For 14 films with (001) faces, the work function, mean nearest-neighbour distance and surface energy were computed at the r2SCAN level in the unnamed code and are listed here.

| crystal | crystal structure | film | work function (eV) | mean nearest-neighbour distance (Å) | surface energy (J/m²) |
|---|---|---|---|---|---|
| RhSb2(001) | P2_1/c | 9.0 Å | 4.631 | 2.57 | 0.941 |
| Ba2IrO4(001) | I4/mmm | 19.6 Å | 2.043 | 2.22 | 0.477 |
| ThB12(001) | Fm-3m | 3.8 Å | 4.982 | 1.72 | 3.387 |
| CsSeO4(001) | I4_1/amd | 10.9 Å | 7.745 | 1.89 | 0.130 |
| PdTe2(001) | Pa-3 | 16.7 Å | 4.730 | 2.73 | 0.254 |
| PtSi(001) | Pnma | 14.8 Å | 4.865 | 2.40 | 1.599 |
| ZrSi(001) | Pnma | 7.9 Å | 3.927 | 2.56 | 2.389 |
| RuSi(001) | P2_13 | 16.6 Å | 4.653 | 2.38 | 2.283 |
| InP(001) | rock salt | 8.2 Å | 4.880 | 2.71 | 0.502 |
| Sr2CrO4(001) | I4/mmm | 6.3 Å | 2.936 | 2.11 | 0.705 |
| NbC(001) | rock salt | 13.5 Å | 3.575 | 2.18 | 1.471 |
| CoNiSiGe(001) | P2_1/m | 5.9 Å | 4.357 | 2.25 | 1.724 |
| NiSi(001) | Pnma | 11.2 Å | 4.480 | 2.26 | 2.038 |
| Ni(001) | fcc | 21.1 Å | 4.963 | 2.44 | 2.554 |

PdTe2(001) came out with the largest mean nearest-neighbour distance, 2.73 Å, while ThB12(001) had the smallest mean nearest-neighbour distance, 1.72 Å. The mean nearest-neighbour distance did not follow the work function in any clear way here. Although their work functions were close, 4.982 eV for ThB12(001) and 4.963 eV for Ni(001), the mean nearest-neighbour distance differed clearly: 1.72 Å against 2.44 Å.